# Ionisation energy, band gap and electron affinity for a set of films that contain oxygen

Here are the ionisation energy, band gap and electron affinity for 13 films that contain oxygen. All values were calculated with PBEsol, using VASP 6.6.1.

| crystal | crystal structure | film | ionisation energy (eV) | band gap (eV) | electron affinity (eV) |
|---|---|---|---|---|---|
| CaMoO4(001) | I4_1/a | 5.7 Å | 7.36 | 3.6 | 3.727 |
| ZrSiO4(100) | I-4m2 | 7.4 Å | 5.84 | 3.2 | 2.651 |
| TiGeO4(100) | I-4m2 | 7.4 Å | 7.37 | 3.1 | 4.297 |
| ZrZnO3(11-20) | R3c | 5.3 Å | 6.63 | 2.9 | 3.715 |
| LaSbO4(010) | Pbcn | 19.4 Å | 5.32 | 2.7 | 2.592 |
| HfSnO4(010) | Cmmm | 6.8 Å | 7.60 | 2.7 | 4.926 |
| LuVO4(110) | I4_1/amd | 7.4 Å | 7.64 | 2.6 | 5.018 |
| BaO2(001) | I4/mmm | 6.9 Å | 4.38 | 2.3 | 2.121 |
| Ga2O3(100) | C2/m | 17.9 Å | 7.07 | 2.2 | 4.870 |
| Ti2N2O(110) | Cmc2_1 | 20.5 Å | 4.66 | 2.1 | 2.593 |
| PbGeO3(001) | C2/m | 6.7 Å | 5.83 | 1.9 | 3.935 |
| TiO2(110) | – | 10 Å, O at the surface | 7.43 | 1.4 | 6.021 |
| Li2MnO2F(010) | Cc | 13.1 Å | 4.03 | 0.3 | 3.764 |

Of all the crystals here, LuVO4(110) has the highest ionisation energy (7.64 eV), while Li2MnO2F(010) has the lowest (4.03 eV). There is a general tendency for the electron affinity and the ionisation energy to rise together, though not in every case.

This does not hold for Li2MnO2F(010) and ZrSiO4(100). Although Li2MnO2F(010) has a larger electron affinity, 3.764 eV against 2.651 eV, its ionisation energy of 4.03 eV is lower than the 5.84 eV of ZrSiO4(100). ZrZnO3(11-20) and Li2MnO2F(010) have nearly the same electron affinity (3.715 eV and 3.764 eV), but clearly different ionisation energies: 6.63 eV against 4.03 eV.